## Crystals that contain hafnium: volume per atom, formation energy and density

Volume per atom, formation energy and density of 8 crystals that contain hafnium, from MACE-MPA-0 calculations in MACE. Mean atomic mass: from the formula, not from the calculations.

| crystal | volume per atom (Å³) | formation energy (eV/atom) | density (g/cm³) | mean atomic mass (u) |
|---|---|---|---|---|
| HfTi3N4 (Pmmm) | 10.182 | -1.7778 | 7.71 | 47.26 |
| ZrHf2SiO8 (Pmm2) | 10.995 | -3.1334 | 7.61 | 50.36 |
| Hf2Al3Ni (R-3m) | 16.392 | -0.5394 | 8.38 | 82.77 |
| HfSe2 (fluorite) | 23.477 | -0.9714 | 7.93 | 112.14 |
| HfTa6SiC4 (P-6m2) | 13.492 | -0.5212 | 13.75 | 111.69 |
| ZrHfCN (Pmn2_1) | 12.338 | -1.3153 | 9.95 | 73.93 |
| HfVN2 (P-6m2) | 10.173 | -1.3301 | 10.51 | 64.36 |
| Hf5VC4 (P-3m1) | 14.484 | -0.6228 | 11.37 | 99.14 |

Crystals with a larger volume per atom mostly have a higher mean atomic mass. Against the trend, Hf2Al3Ni has a larger volume per atom than HfTa6SiC4, 16.392 Å³ against 13.492 Å³, while its mean atomic mass of 82.77 u is lower than the 111.69 u of HfTa6SiC4. Mean volume per atom: 10.898 Å³ for the 3 crystals that contain nitrogen, 15.768 Å³ for the rest.